## Mean nearest-neighbour distance and surface energy of films with (001) faces

The table below lists the mean nearest-neighbour distance and surface energy of 9 films with (001) faces, and every value in it was calculated with PET-OMAD-S in UPET.

\begin{tabular}{lrrrr}
\hline
crystal & crystal structure & film & mean nearest-neighbour distance (Å) & surface energy (J/m²) \\
\hline
InTe(001) & rock salt & 15.4 Å & 3.04 & 0.218 \\
Ti3CN2(001) & Immm & 13.5 Å & 2.07 & 2.819 \\
HfNbN2(001) & Pmmn & 15.8 Å & 2.19 & 2.009 \\
HfGa2(001) & I4\_1/amd & 18.9 Å & 2.76 & 1.356 \\
ScSi(001) & Cmcm & 7.3 Å & 2.55 & 1.564 \\
ZnO(001) & rock salt & 10.7 Å & 2.12 & 0.688 \\
LaSe(001) & rock salt & 12.2 Å & 2.94 & 0.452 \\
HfN(001) & rock salt & 9.0 Å & 2.18 & 1.420 \\
SnO2(001) & rutile & 8.1 Å & 2.01 & 2.049 \\
\hline
\end{tabular}

If we sort the table by surface energy, Ti3CN2(001) comes out on top with 2.819 J/m², and InTe(001) sits at the bottom with 0.218 J/m². As a rule of thumb for this table, a higher surface energy mostly comes with a smaller mean nearest-neighbour distance, even if not every pair of crystals follows it.

We should not expect the rule to hold for every pair. For ScSi(001) and ZnO(001), the surface energy values are 1.564 J/m² and 0.688 J/m², so ScSi(001) has the higher one, but the mean nearest-neighbour distance values are 2.55 Å and 2.12 Å, and the mean nearest-neighbour distance of ScSi(001) is larger. The mean surface energy is 2.083 J/m² for the 3 crystals that contain nitrogen and 1.054 J/m² for the crystals that remain.